# Sheets that contain tin compared by mean nearest-neighbour distance, electron affinity and minimum direct gap

Below are 9 sheets that contain tin with their mean nearest-neighbour distance, electron affinity and minimum direct gap, as calculated using CP2K with PBE+D3(BJ).

```
crystal                 form  mean nearest-neighbour distance (Å)  electron affinity (eV)  minimum direct gap (eV)
GeSnSe4         single layer                                 2.63                    5.69                      0.4
GeSn3S8         single layer                                 2.53                    5.74                      1.2
SnO2      parallel, O over O                                 2.14                    6.72                      2.2
SnAsSe          single layer                                 2.54                    4.01                      1.8
SnSe2               4 layers                                 2.75                    5.36                      0.9
GeSn2Se6            2 layers                                 2.65                    5.53                      0.2
GeSnS4              2 layers                                 2.47                    5.70                      1.1
Sn3Se2S4            2 layers                                 2.63                    5.33                      0.9
SnPbI4              2 layers                                 3.22                    3.72                      2.3
```

As a general tendency, a larger mean nearest-neighbour distance goes with a smaller electron affinity in this table. Compare GeSn2Se6 with SnAsSe. The mean nearest-neighbour distance of GeSn2Se6 is larger (2.65 Å against 2.54 Å), yet its electron affinity (5.53 eV) is larger than that of SnAsSe (4.01 eV). For GeSn3S8 and SnAsSe, mean nearest-neighbour distance is almost identical at 2.53 Å and 2.54 Å, whereas electron affinity differs clearly, at 5.74 eV and 4.01 eV.